Crystals of space group Pm: effective electron mass and density

Listed: effective electron mass and density of 9 crystals of space group Pm, computed with PBEsol in VASP 6.6.1. Whether each of these crystals can be made is not shown by such calculations, and some are known only on paper.

\begin{tabular}{lrr}
\hline
crystal & electron mass (mₑ) & density (g/cm³) \\
\hline
ScAl3N4 & 0.3 & 3.34 \\
Y3Sc2B3N8 & 0.4 & 3.93 \\
Sc3AlGa4As8 & 0.1 & 4.36 \\
Ge2SiN4 & 0.3 & 4.65 \\
MgZn2CdSe4 & 0.1 & 4.90 \\
Y2Sc5InN8 & 0.2 & 5.38 \\
La8Se3S3N4 & 0.9 & 5.68 \\
Ga2InBN4 & 0.2 & 6.16 \\
LaIn4Bi3O12 & 1.0 & 8.56 \\
\hline
\end{tabular}

LaIn4Bi3O12 has the highest density in the table, at 8.56 g/cm³. ScAl3N4 has the lowest, at 3.34 g/cm³. No clear relation between the density and the effective electron mass is seen in this table. The 3 crystals that contain indium have a mean density of 6.70 g/cm³, the others a mean of 4.48 g/cm³.